Elemental crystals, computed elastic constant C12, density and transverse speed of sound

This entry records calculated elastic constant C12, density and transverse speed of sound for 7 elemental crystals. All values were obtained with rev-vdW-DF2 as implemented in CP2K 2026.2.

| crystal | structure | C12 (GPa) | density (g/cm³) | transverse speed of sound (km/s) |
|---|---|---|---|---|
| Al | fcc | 57.9 | 2.7 | 3.14 |
| C | diamond | 120.3 | 3.5 | 12.19 |
| Ge | diamond | 35.9 | 5.0 | 2.87 |
| Mn | fcc | 234.3 | 8.5 | 3.84 |
| Nb | bcc | 138.1 | 8.6 | 1.73 |
| Cu | fcc | 129.9 | 8.8 | 2.43 |
| Re | fcc | 280.7 | 20.9 | 3.02 |

There is a general tendency for the density to be higher in crystals whose elastic constant C12 is higher. Mn and Cu run against this tendency. Mn has the higher elastic constant C12 of the two (234.3 GPa against 129.9 GPa), yet its density is lower (8.5 g/cm³ against 8.8 g/cm³).